The table lists the calculated effective hole mass, effective electron mass and mean nearest-neighbour distance of 13 crystals that contain tellurium, obtained with vdW-DF-cx in SIESTA 5.4.2. Mean atomic mass is fixed by the formula and needs no calculation.

| crystal | structure | mean atomic mass (u) | hole mass (mₑ) | electron mass (mₑ) | mean nearest-neighbour distance (Å) |
|---|---|---|---|---|---|
| GeBi4Te7 | P-3m1 | 150.1 | 0.07 | 0.1 | 3.081 |
| WTeS | R3m | 114.5 | 0.81 | 0.5 | 2.541 |
| Cd2TeSe | Cm | 107.8 | 0.18 | 0.1 | 2.684 |
| ZnCd3Te2Se2 | Amm2 | 102.0 | 0.16 | 0.1 | 2.608 |
| Zn6Te5Se | P3m1 | 92.4 | 0.25 | 0.1 | 2.591 |
| Mg2ZnCdTe4 | Cm | 92.1 | 0.28 | 0.1 | 2.749 |
| CaZnTe2 | R-3m | 90.2 | 0.36 | 0.2 | 2.977 |
| Ga6In2Te3Se5 | P3m1 | 89.1 | 0.11 | 0.1 | 2.570 |
| Zn3Cd3Te2Se2S2 | Pc | 84.2 | 0.21 | 0.1 | 2.478 |
| Ge4TeSe3 | Pm | 81.9 | 0.36 | 0.2 | 2.641 |
| Be3HgTe2S2 | R3m | 68.4 | 0.33 | 0.2 | 2.315 |
| Zn5TeSeS3 | C222_1 | 63.0 | 0.40 | 0.1 | 2.410 |
| Be3CdTe2S2 | R3m | 57.3 | 0.36 | 0.3 | 2.311 |

Of the crystals listed, WTeS has the largest effective hole mass (0.81 mₑ) and GeBi4Te7 the smallest effective hole mass (0.07 mₑ). A larger effective electron mass tends to go with a larger effective hole mass.

Be3HgTe2S2 departs from this: its effective electron mass is larger than that of Zn5TeSeS3 (0.2 mₑ against 0.1 mₑ), yet its effective hole mass is smaller (0.33 mₑ against 0.40 mₑ). The effective hole mass averages 0.42 mₑ among the 5 crystals that contain sulfur and 0.22 mₑ among the rest.